I ran AM05 calculations in VASP 6.6.1 for 11 crystals that contain sulfur and collected their volume per atom, minimum direct gap and density in the table below.

```
crystal    structure  volume per atom (Å³)  minimum direct gap (eV)  density (g/cm³)
InTlSeS          R3m                25.179                    0.719            7.093
HfS2          Pca2_1                19.065                    1.383            7.043
MgPbS2          R-3m                21.640                    1.361            5.671
Zn3Se2S         P3m1                21.491                    1.407            4.973
Mg2Ag2CS        P4mm                17.600                    0.422            4.850
CdZnS2           R3m                22.147                    1.369            4.535
TiSnPb2S6       Amm2                28.333                    1.364            4.532
AlGaAg2S4        I-4                20.961                    1.470            4.364
Zn2GaCuS4      I-42m                18.882                    1.360            4.312
BeSO4            I-4                12.176                    7.242            2.388
ScPS4            I-4                23.800                    1.570            2.374
```

The volume per atom ranges from 12.176 Å³ for BeSO4 to 28.333 Å³ for TiSnPb2S6. The density and the volume per atom do not appear to be related in any clear way here. Mean atomic mass over volume per atom gives the density. In u and Å³ this needs a factor of 1.6605 to come out in g/cm³. The density is almost equal for BeSO4 and ScPS4, 2.388 g/cm³ against 2.374 g/cm³, yet the volume per atom differs clearly, 12.176 Å³ against 23.800 Å³.